### Table of bulk modulus, maximum zone-centre phonon frequency without LO shift and Young's modulus for crystals of two elements

The values in the following table are the bulk modulus, maximum zone-centre phonon frequency without LO shift and Young's modulus of 9 crystals of two elements. I obtained them from SevenNet-0 calculations carried out in SevenNet. The mean atomic mass in the table is not a result of the calculations. It follows directly from the formula.

| crystal | mean atomic mass (u) | bulk modulus (GPa) | max. phonon at Γ, no LO shift (cm⁻¹) | Young's modulus (GPa) |
|---|---|---|---|---|
| Al9Ru2 (P2_1/c) | 40.45 | 74 | 319.8 | 35.95 |
| CdO (wurtzite) | 64.20 | 87 | 418.7 | 51.43 |
| VAg3 (Cu3Au type) | 93.64 | 107 | 215.5 | 82.63 |
| InPt3 (Cu3Au type) | 175.01 | 194 | 142.8 | 107.98 |
| TaFe2 (cubic Laves) | 97.55 | 158 | 268.7 | 130.87 |
| Mo5B6 (Cmmm) | 49.51 | 261 | 726.3 | 148.48 |
| Rh2W (Cmcm) | 129.89 | 293 | 202.2 | 161.89 |
| NiPt (P4/mmm) | 126.89 | 238 | 221.3 | 193.51 |
| FeCo4 (I4/mmm) | 58.32 | 165 | 313.2 | 217.76 |

I see a general tendency for the maximum zone-centre phonon frequency without LO shift to be lower in crystals whose mean atomic mass is higher. The tendency does not hold for CdO and Al9Ru2: with 64.20 u the mean atomic mass of CdO is higher than the 40.45 u of Al9Ru2, while the maximum zone-centre phonon frequency without LO shift of CdO, 418.7 cm⁻¹, is higher than that of Al9Ru2, 319.8 cm⁻¹. No crystal here exceeds the maximum zone-centre phonon frequency without LO shift of Mo5B6, which is 726.3 cm⁻¹, and none falls below that of InPt3, which is 142.8 cm⁻¹.